Values for density and mean nearest-neighbour distance of 9 crystals that contain oxygen come from SevenNet-l3i5 calculations run in SevenNet. Only the mean atomic mass is not a calculated value. It follows from the formula.

| crystal | mean atomic mass (u) | density (g/cm³) | mean nearest-neighbour distance (Å) |
|---|---|---|---|
| Hf3TiO8 (I-42m) | 59.3 | 8.906 | 1.98 |
| ErAgSO (I-4m2) | 80.8 | 7.497 | 2.46 |
| Hf2SnPbO6 (P4/mmm) | 77.9 | 9.047 | 2.25 |
| Fe2CoO4 (spinel) | 33.5 | 4.999 | 2.02 |
| RuBiO3 (cubic perovskite) | 71.6 | 9.290 | 2.17 |
| ZrHfSi2Ge4O16 (C2/m) | 36.3 | 6.015 | 1.88 |
| BaSrCuO3 (Pmmn) | 56.1 | 5.709 | 2.18 |
| MgCd2O3 (Cm) | 49.5 | 5.362 | 2.09 |
| ZrTiO4 (Pc) | 33.8 | 4.963 | 1.93 |

A larger mean nearest-neighbour distance usually goes with a higher mean atomic mass. Compare Fe2CoO4 and ZrHfSi2Ge4O16: the mean nearest-neighbour distance of Fe2CoO4 is larger (2.02 Å against 1.88 Å), while its mean atomic mass is lower (33.5 u against 36.3 u). ErAgSO tops the table in mean nearest-neighbour distance with 2.46 Å, while ZrHfSi2Ge4O16 sits at the bottom with 1.88 Å.